**Calculated density of states near the Fermi level, net spin moment per atom and work function of films that contain manganese**

The following data cover 9 films that contain manganese. Their density of states near the Fermi level, net spin moment per atom and work function were calculated with RPBE, using GPAW 26.7.0. Each structure had first been relaxed with PBEsol.

\begin{tabular}{lrrrrr}
\hline
crystal & crystal structure & film & DOS within 0.2 eV of the Fermi level (states/eV per atom) & net moment per atom (μB) & work function (eV) \\
\hline
BaMn2P2(101) & – & 7 Å, P at the surface & 0.77 & 0.86 & 3.7 \\
BaMn2SbP(101) & – & 7 Å, Sb at the surface & 0.73 & 0.89 & 4.1 \\
MnFeCo2B4(010) & – & 8 Å, Mn at the surface & 0.68 & 0.51 & 4.4 \\
BaMnAu2(110) & P4/mmm & 7.3 Å & 0.61 & 1.13 & 2.4 \\
MnS(001) & – & 12 Å, Mn at the surface & 0.58 & 2.11 & 3.8 \\
Mn2FeCuPd2Si2(110) & – & 8 Å, Cu at the surface & 0.49 & 1.14 & 4.5 \\
Mn5Pd3Pt2Ge5(10-10) & – & 10 Å, Pt at the surface & 0.45 & 1.21 & 4.5 \\
Mn3Cd2S5(001) & – & 12 Å, Cd at the surface & 0.43 & 1.27 & 2.8 \\
MnPdGe(10-10) & – & 10 Å, Pd at the surface & 0.42 & 1.19 & 4.3 \\
\hline
\end{tabular}

The density of states near the Fermi level ranges from 0.42 states/eV per atom for MnPdGe(10-10) to 0.77 states/eV per atom for BaMn2P2(101). On the whole, a larger net spin moment per atom goes with a lower density of states near the Fermi level.

MnS(001) is an exception: its net spin moment per atom is larger than that of MnPdGe(10-10) (2.11 μB against 1.19 μB), yet its density of states near the Fermi level is higher (0.58 states/eV per atom against 0.42 states/eV per atom). Taking the 3 crystals that contain barium separately gives a mean density of states near the Fermi level of 0.70 states/eV per atom, while the remaining crystals average 0.51 states/eV per atom.